Crystals that contain arsenic: formation energy, mean nearest-neighbour distance and maximum zone-centre phonon frequency without LO shift

For 14 crystals that contain arsenic we computed the formation energy, mean nearest-neighbour distance and maximum zone-centre phonon frequency without LO shift at the PET-OMAD-S level in UPET 0.3.1. The results are given in the following table.

```json
[
  {"crystal": "LaRu4As12", "structure": "Im-3", "formation energy (eV/atom)": -0.488, "mean nearest-neighbour distance (Å)": 2.49, "max. phonon at Γ, no LO shift (cm⁻¹)": 259.6},
  {"crystal": "GaIn3Bi2As2", "structure": "R3m", "formation energy (eV/atom)": -0.045, "mean nearest-neighbour distance (Å)": 2.68, "max. phonon at Γ, no LO shift (cm⁻¹)": 205.9},
  {"crystal": "LiMgAs", "structure": "Pnma", "formation energy (eV/atom)": -0.726, "mean nearest-neighbour distance (Å)": 2.64, "max. phonon at Γ, no LO shift (cm⁻¹)": 387.3},
  {"crystal": "Ag6AsPTe8", "structure": "Pm", "formation energy (eV/atom)": 0.082, "mean nearest-neighbour distance (Å)": 2.62, "max. phonon at Γ, no LO shift (cm⁻¹)": 301.7},
  {"crystal": "Al3GaInAs5", "structure": "Imm2", "formation energy (eV/atom)": -0.350, "mean nearest-neighbour distance (Å)": 2.48, "max. phonon at Γ, no LO shift (cm⁻¹)": 373.9},
  {"crystal": "Al2In4As3N3", "structure": "Pmm2", "formation energy (eV/atom)": -0.155, "mean nearest-neighbour distance (Å)": 2.23, "max. phonon at Γ, no LO shift (cm⁻¹)": 511.1},
  {"crystal": "Al5SbAs2P2", "structure": "I-4m2", "formation energy (eV/atom)": -0.395, "mean nearest-neighbour distance (Å)": 2.44, "max. phonon at Γ, no LO shift (cm⁻¹)": 418.2},
  {"crystal": "AuAsS", "structure": "Pnma", "formation energy (eV/atom)": 0.066, "mean nearest-neighbour distance (Å)": 2.34, "max. phonon at Γ, no LO shift (cm⁻¹)": 346.9},
  {"crystal": "VInCd2As4", "structure": "I-4", "formation energy (eV/atom)": 0.013, "mean nearest-neighbour distance (Å)": 2.46, "max. phonon at Γ, no LO shift (cm⁻¹)": 325.6},
  {"crystal": "Al2InBi2As", "structure": "Cm", "formation energy (eV/atom)": -0.024, "mean nearest-neighbour distance (Å)": 2.60, "max. phonon at Γ, no LO shift (cm⁻¹)": 321.5},
  {"crystal": "In6BAs2P5", "structure": "I4mm", "formation energy (eV/atom)": 0.100, "mean nearest-neighbour distance (Å)": 2.48, "max. phonon at Γ, no LO shift (cm⁻¹)": 845.7},
  {"crystal": "InBAs2", "structure": "R3m", "formation energy (eV/atom)": 0.255, "mean nearest-neighbour distance (Å)": 2.23, "max. phonon at Γ, no LO shift (cm⁻¹)": 604.1},
  {"crystal": "Cu2PbAsP", "structure": "P4mm", "formation energy (eV/atom)": 0.082, "mean nearest-neighbour distance (Å)": 2.50, "max. phonon at Γ, no LO shift (cm⁻¹)": 248.7},
  {"crystal": "In8As7P", "structure": "Pm", "formation energy (eV/atom)": -0.196, "mean nearest-neighbour distance (Å)": 2.61, "max. phonon at Γ, no LO shift (cm⁻¹)": 304.1}
]
```

As a rule of thumb for this table, the higher the maximum zone-centre phonon frequency without LO shift, the smaller the mean nearest-neighbour distance, although the trend is not strict. For LiMgAs against LaRu4As12 it works the other way: the higher maximum zone-centre phonon frequency without LO shift belongs to LiMgAs (387.3 cm⁻¹ against 259.6 cm⁻¹), but the mean nearest-neighbour distance of LiMgAs is larger (2.64 Å against 2.49 Å).